For 7 point defects in crystals that contain selenium, the outward shift of the neighbours, maximum shift of a host atom, density of states near the Fermi level and defect formation energy were calculated with r2SCAN+D3(BJ), using VASP 6.6.1, and the results are collected in the table.

```
crystal      crystal structure                                              defect  mean outward shift of neighbours (Å)  max. shift of a host atom (Å)  DOS within 0.4 eV of the Fermi level (states/eV per atom)  defect formation energy (eV)
TaWSeS3                   P3m1                         W vacancy, cell of 23 atoms                                   0.0                            0.1                                                        0.6                           5.4
PtSnSe3S                  P3m1                        Sn vacancy, cell of 23 atoms                                   0.0                            0.2                                                        0.5                           4.7
Nb2Se3S                   P3m1         Nb vacancy (next to 6 Se), cell of 23 atoms                                   0.0                            0.1                                                        0.5                           4.6
HfTiTe2Se2                P3m1  Ti-on-Te antisite (next to 3 Ti), cell of 24 atoms                                   0.0                            0.2                                                        0.6                           3.3
Bi3Sb3Se4S2               P3m1          Sb vacancy (site 3 of 3), cell of 35 atoms                                   0.0                            0.5                                                        0.3                           1.0
HfTiSe2S2                 P2/m                  Se-on-S antisite, cell of 24 atoms                                   0.0                            0.0                                                        0.1                           0.4
ZrPtTeSe3                 P3m1                 Zr-on-Pt antisite, cell of 24 atoms                                   0.2                            0.2                                                        0.2                          -1.8
```

Crystals with a higher density of states near the Fermi level tend to have a higher defect formation energy as well. The tendency does not hold for the Ti-on-Te antisite in HfTiTe2Se2 compared with the Sn vacancy in PtSnSe3S. With 0.6 states/eV per atom its density of states near the Fermi level is higher than the 0.5 states/eV per atom of the Sn vacancy in PtSnSe3S, while its defect formation energy of 3.3 eV is lower than 4.7 eV. The energies listed are for neutral defects, where atoms are exchanged with the pure elements.